## Calculated mean nearest-neighbour distance, effective electron mass and band gap of crystals of space group P2_1/m

The following table holds calculated mean nearest-neighbour distance, effective electron mass and band gap for 10 crystals of space group P2_1/m. We run all calculations with PBE in the unnamed plane-wave code. PBE usually gives band gaps that are smaller than the measured values.

```
crystal	mean nearest-neighbour distance (Å)	electron mass (mₑ)	band gap (eV)
BeAl2O4	1.717	0.43	4.35
BeAlGaO4	1.728	0.41	3.36
SiGeSnN4	1.817	0.26	1.57
TaNbO5	1.883	0.65	2.28
NaBiO2	2.205	0.45	1.46
NaLiSb2Se4	2.714	0.08	0.33
Ba2Cd2BiAsF2	2.759	0.22	0.40
Sb2Te2S	2.773	0.17	0.40
Sb2Te2Se	2.886	0.13	0.30
Cs6InAs3	3.283	0.19	0.53
```

At the top of the range for band gap stands BeAl2O4 with 4.35 eV. At the bottom stands Sb2Te2Se with 0.30 eV. Crystals with a larger effective electron mass mostly have a larger band gap as well. The tendency does not hold for TaNbO5 and BeAl2O4. With 0.65 mₑ against 0.43 mₑ, TaNbO5 has the larger effective electron mass, yet its band gap (2.28 eV) is smaller than that of BeAl2O4 (4.35 eV).